The formation energy, Debye temperature, longitudinal speed of sound and Young's modulus of crystals of two elements

The following table summarises the formation energy, Debye temperature, longitudinal speed of sound and Young's modulus obtained so far for 14 crystals of two elements. Every value comes from a calculation with PBE, run in CP2K 2026.2.

```
crystal    structure  formation energy (eV/atom)  elastic Debye temperature (K)  longitudinal speed of sound (km/s)  Young's modulus (GPa)
WC           WC type                      -0.245                            649                                7.07                 698.53
TiAl3           Pmm2                      -0.251                            569                                7.42                 155.19
PtMo3     Cu3Au type                      -0.101                            400                                5.73                 302.07
ZnO         wurtzite                      -1.428                            394                                5.78                 109.16
SiGe9           Imm2                       0.007                            358                                5.09                 112.16
SiGe9            R3m                       0.012                            351                                5.01                 107.90
PtAs2           Pnnm                      -0.460                            326                                4.72                 175.31
NbW        CsCl type                      -0.038                            313                                5.00                 210.98
Ta3Nb          Fm-3m                       0.012                            264                                4.32                 168.60
ScPt       CsCl type                      -1.212                            251                                4.21                 116.48
InAs     zinc blende                      -0.246                            233                                3.94                  64.16
Ge3Pb           C2/m                       0.168                            216                                3.54                  62.03
YBi        rock salt                      -0.906                            210                                3.53                  78.66
InS        rock salt                      -0.446                            188                                3.77                  37.08
```

Among these crystals, WC has the highest Young's modulus, at 698.53 GPa, while InS has the lowest, at 37.08 GPa. On the whole, crystals with a higher Debye temperature also tend to have a higher Young's modulus, although the trend is not without exceptions. Against this trend, ZnO combines a higher Debye temperature than NbW (394 K versus 313 K) with a Young's modulus that is lower (109.16 GPa versus 210.98 GPa).